The table lists minimum direct gap and mean nearest-neighbour distance for 13 crystals that contain scandium. All values were calculated with rev-vdW-DF2 in VASP.

| crystal | structure | minimum direct gap (eV) | mean nearest-neighbour distance (Å) |
|---|---|---|---|
| ScHO2 | Pnma | 4.6 | 1.4510 |
| ScTaO4 | P-4m2 | 2.9 | 2.0224 |
| LaScO3 | cubic perovskite | 2.8 | 2.1934 |
| ScTaPb2O6 | Pmm2 | 2.7 | 2.0637 |
| ScBN2 | R3m | 2.6 | 1.7051 |
| Sc2SeO2 | I4/mmm | 2.0 | 2.2846 |
| ScAlIn2N4 | R3m | 1.6 | 2.2206 |
| Sc2TeSe2 | R-3m | 1.4 | 2.7005 |
| Sc3GeSbSe7 | P3m1 | 0.9 | 2.7062 |
| Sc2Ge2Se2S3 | P3m1 | 0.9 | 2.6432 |
| ScPtSb | half-Heusler | 0.7 | 2.7530 |
| ScGe2BiTe5 | P3m1 | 0.7 | 2.9500 |
| Sc4Te3S3 | Cm | 0.3 | 2.6864 |

ScHO2 has the largest minimum direct gap in the table, at 4.6 eV. Sc4Te3S3 has the smallest, at 0.3 eV. As a tendency, a larger minimum direct gap goes with a smaller mean nearest-neighbour distance. The tendency does not hold for LaScO3 and ScBN2. LaScO3 has a larger minimum direct gap (2.8 eV vs. 2.6 eV). Its mean nearest-neighbour distance is nonetheless larger (2.1934 Å vs. 1.7051 Å). The 5 crystals that contain oxygen have a mean minimum direct gap of 3.0 eV. The others average 1.1 eV.